### Crystals of two elements and their calculated Fermi velocity and net spin moment per atom

The table below collects the Fermi velocity and net spin moment per atom of 18 crystals of two elements, all of which were calculated at the LDA level with FLEUR MaX-R8.1. The structures had been optimised beforehand with PBE, a different method from that of the present calculations.

```
crystal	structure	mean Fermi velocity (×10⁵ m/s)	net moment per atom (μB)
VFe	CsCl type	2.51	0.36
Ag2Ru	antifluorite	2.58	0.61
Co2Ru	CdI2 type	3.13	0.85
MnFe3	P4/mmm	2.31	1.79
CoIr	R-3m	3.79	0.69
CrH2	fluorite	3.09	0.00
CoAg	WC type	2.68	0.84
NiCu	C2/m	2.27	0.00
MnGa	P4/mmm	4.66	1.21
MnBi	NiAs type	4.68	1.70
HfV	WC type	2.10	0.49
FeCo2	CdI2 type	2.65	1.83
FePd	R-3m	3.64	1.60
CoIr	NiAs type	3.07	0.73
AlCo	NiAs type	3.07	0.19
MnO	rock salt	3.98	2.27
TiAg	CsCl type	2.26	0.35
EuS	rock salt	1.48	3.46
```

With almost matching Fermi velocities of 2.31 ×10⁵ m/s and 2.27 ×10⁵ m/s, MnFe3 and NiCu nonetheless differ distinctly in net spin moment per atom (1.79 μB versus 0.00 μB). The net spin moments per atom do not follow the Fermi velocities in any recognisable way across these crystals. Averaged over the 4 crystals that contain manganese, the net spin moment per atom is 1.74 μB, while the other crystals average 0.86 μB.